**Table of surface energy and mean nearest-neighbour distance for films with (111) faces**

For 12 films with (111) faces, the surface energy and mean nearest-neighbour distance were calculated with MEAM using LAMMPS, and the results are collected below.

```
crystal     crystal structure    film  surface energy (J/m²)  mean nearest-neighbour distance (Å)
Zr(111)                   fcc  10.3 Å                  2.064                                 3.20
Ti(111)                   fcc  14.2 Å                  2.050                                 2.92
Ag(111)                   fcc  11.7 Å                  0.833                                 2.85
TiPt3(111)         Cu3Au type   9.0 Å                  2.220                                 2.77
Pd(111)                   fcc  11.2 Å                  1.434                                 2.74
Mo(111)                   bcc   7.2 Å                  3.003                                 2.70
VPt3(111)          Cu3Au type  11.3 Å                  2.049                                 2.68
W(111)                    bcc  14.6 Å                  4.005                                 2.66
Cu(111)                   fcc  12.6 Å                  1.169                                 2.52
TiNi3(111)         Cu3Au type   8.2 Å                  2.103                                 2.52
Ni3Pd(111)         Cu3Au type   4.2 Å                  1.507                                 2.50
FeNi3(111)         Cu3Au type   8.2 Å                  1.923                                 2.48
```

Of all entries, Zr(111) has the largest mean nearest-neighbour distance, at 3.20 Å, and FeNi3(111) the smallest mean nearest-neighbour distance, at 2.48 Å. No clear trend connects mean nearest-neighbour distance with surface energy in this set. For VPt3(111) and W(111), the mean nearest-neighbour distance is almost the same, 2.68 Å and 2.66 Å, whereas the surface energy is clearly different, 2.049 J/m² and 4.005 J/m².